Using CP2K with PBE+D3, band gap, volume per atom and effective hole mass were computed for 13 crystals that contain barium, and these values make up the table below. Unlike the other columns, the mean atomic mass comes from the chemical formula, not from the calculations.

| crystal | structure | mean atomic mass (u) | band gap (eV) | volume per atom (Å³) | hole mass (mₑ) |
|---|---|---|---|---|---|
| Ba3Zn3As2TeO14 | P321 | 48 | 2.055 | 15.788 | 3.941 |
| Ba2SbPO6 | Fm-3m | 52 | 1.823 | 13.684 | 0.968 |
| Ba3CaMg2B3O9F3 | R3 | 35 | 3.974 | 14.539 | 4.727 |
| Ba3Zn3AsPTeO14 | P3 | 46 | 2.216 | 15.407 | 3.893 |
| Cs2BaPbI6 | P4/mmm | 137 | 1.744 | 55.347 | 0.241 |
| BaSrLi2B6S12 | P1 | 31 | 2.826 | 21.295 | 2.169 |
| Cs2BaPbBr6 | P4/mmm | 109 | 2.255 | 45.946 | 0.299 |
| Cs2BaPbCl6 | P4/mmm | 82 | 2.721 | 40.399 | 0.349 |
| Ba3Mg2CdB3O9F3 | R3 | 38 | 3.518 | 14.504 | 2.795 |
| BaSn2PbO6 | I-42m | 68 | 0.940 | 14.539 | 1.560 |
| BaNa3Sr2P3 | Amm2 | 53 | 1.265 | 26.326 | 0.294 |
| BaLiBi | P-62m | 118 | 0.469 | 33.992 | 0.137 |
| BaLi4Se2I2 | P4/mmm | 64 | 1.373 | 29.548 | 0.711 |

As a rule, though not without exceptions, a higher mean atomic mass goes with a smaller effective hole mass in this table. Compare Ba3Zn3As2TeO14 with BaSrLi2B6S12. With 48 u against 31 u, Ba3Zn3As2TeO14 has the higher mean atomic mass, and still its effective hole mass is larger: 3.941 mₑ against 2.169 mₑ. Of all entries, Ba3CaMg2B3O9F3 shows the largest effective hole mass (4.727 mₑ), while BaLiBi shows the smallest (0.137 mₑ).